# Work function and density of states near the Fermi level across a set of films with (001) faces

The table below lists the work function and density of states near the Fermi level of 16 films with (001) faces, all calculated with LDA in GPAW 26.7.0. The crystal structures were not relaxed with the method used for the properties but, in a preceding step, with PBE.

| crystal | crystal structure | film | work function (eV) | DOS within 0.2 eV of the Fermi level (states/eV per atom) |
|---|---|---|---|---|
| ScP(001) | rock salt | 10.6 Å | 4.7 | 0.1 |
| WSi2(001) | I4/mmm | 7.9 Å | 4.6 | 0.6 |
| CuAsS(001) | Pnma | 10.9 Å | 5.1 | 0.4 |
| AlNi2Sn(001) | – | 10 Å, Sn at the surface | 4.4 | 0.5 |
| PdTeSe(001) | C2/m | 17.3 Å | 5.0 | 0.4 |
| HfVGe(001) | I4/mmm | 7.2 Å | 3.5 | 0.8 |
| NaIn(001) | Fd-3m | 5.6 Å | 3.3 | 0.6 |
| Ag(001) | fcc | 12.4 Å | 4.7 | 0.3 |
| CdSb4(001) | P2_1/c | 13.6 Å | 4.7 | 0.1 |
| Nb(001) | – | 12 Å, Nb at the surface | 3.9 | 1.3 |
| W2MoSi6(001) | Immm | 4.8 Å | 5.2 | 0.9 |
| ScAg2(001) | I4/mmm | 13.5 Å | 4.8 | 0.8 |
| Zr2HfN3(001) | I4/mmm | 20.6 Å | 2.5 | 0.3 |
| Ti3Al2Ga(001) | P2/m | 6.9 Å | 4.6 | 1.3 |
| Ta2NbC3(001) | Immm | 9.5 Å | 4.4 | 0.4 |
| VB(001) | Cmcm | 7.4 Å | 4.3 | 0.4 |

Here the work function varies without any evident dependence on the density of states near the Fermi level. The work function ranges from 2.5 eV for Zr2HfN3(001) to 5.2 eV for W2MoSi6(001).